## Table: volume per atom and estimated Vickers hardness of crystals that contain indium

Here are volume per atom and estimated Vickers hardness for 8 crystals that contain indium. None of these are measured. They were calculated with PET-OMAD-S in UPET.

```
crystal      structure  volume per atom (Å³)  estimated Vickers hardness (GPa)
In5Sb3As2         Imm2                31.919                               3.3
Al2In2Sb3As       Fmm2                29.992                               3.7
In4SbAs2P          R3m                28.995                               3.6
Ga2In2SbAs3       Pmm2                26.827                               4.0
In2AsP            Ima2                26.779                               4.3
In5As2P3           R3m                26.510                               4.2
GaIn5As2P4          P1                25.331                               4.5
AlGaInAs3         P3m1                24.582                               4.6
```

- The highest estimated Vickers hardness in the table belongs to AlGaInAs3. The lowest belongs to In5Sb3As2.
- Sort the crystals by estimated Vickers hardness. The volume per atom then mostly falls along the list. So a higher estimated Vickers hardness tends to go with a smaller volume per atom.
- The tendency does not hold for Al2In2Sb3As and In4SbAs2P. The estimated Vickers hardness is 3.7 GPa for Al2In2Sb3As and 3.6 GPa for In4SbAs2P. The volume per atom is 29.992 Å³ for Al2In2Sb3As and 28.995 Å³ for In4SbAs2P, so larger for Al2In2Sb3As.
- The mean estimated Vickers hardness is 3.6 GPa for the 4 crystals that contain antimony, and 4.4 GPa for the others.